# Computed band gaps for crystals of space group R-3m

We calculated the band gaps of 14 crystals of space group R-3m with PBE+D3, using CP2K 2026.2, and list them in the following table. All calculations used structures relaxed beforehand with PBEsol. The mean atomic mass is not a calculated result but follows from the chemical formula. Band gaps calculated with PBE+D3 are usually smaller than measured ones.

```
crystal     band gap (eV)  mean atomic mass (u)
Bi4Te3              0.000                174.10
Ga2HgPb2O6          1.397                 77.31
LaAgO2              3.015                 69.69
Ba2Ga2HgO6          0.717                 64.61
CuAgCl2             0.000                 60.58
InCu3O2             0.000                 56.24
Sr2Ga2HgO6          0.678                 55.57
InCuO2              0.273                 52.59
Cu2O                1.103                 47.70
Ca2Ga2HgO6          0.705                 46.93
AlCu                0.000                 45.26
GeC                 0.489                 42.32
MgGeN2              2.391                 31.24
AlCuO2              1.856                 30.63
```

The values of mean atomic mass scatter without a clear dependence on band gap.